**Single layers and their calculated effective hole mass, effective electron mass and mean nearest-neighbour distance**

Each of the 11 single layers in the table was calculated with PBE using GPAW, and the columns give their effective hole mass, effective electron mass and mean nearest-neighbour distance.

```
crystal	hole mass (mₑ)	electron mass (mₑ)	mean nearest-neighbour distance (Å)
ZrTiSnS6	0.27	0.511	2.4874
SiSn3Se4S4	0.54	0.337	2.5151
Zr3HfS8	0.26	0.451	2.5619
CdSnSe2	0.69	0.337	2.6540
GaSbSe3	0.41	0.329	2.7015
SnSe2	0.36	0.333	2.7411
Sc3BiTe4Se2	0.46	0.499	2.8357
Sc2Te3	0.17	0.506	2.8844
GeBi2Te3Se	0.80	0.102	3.0038
LaLuGeI2	0.46	0.261	3.0606
PbI2	1.31	0.284	3.2749
```

The effective hole mass ranges from 0.17 mₑ for Sc2Te3 to 1.31 mₑ for PbI2. If the crystals are compared in pairs, the one with the larger effective hole mass mostly has the smaller effective electron mass. SiSn3Se4S4 and GaSbSe3 go against this trend. SiSn3Se4S4 has the larger effective hole mass of the two (0.54 mₑ against 0.41 mₑ), yet its effective electron mass, 0.337 mₑ, is larger than that of GaSbSe3, 0.329 mₑ.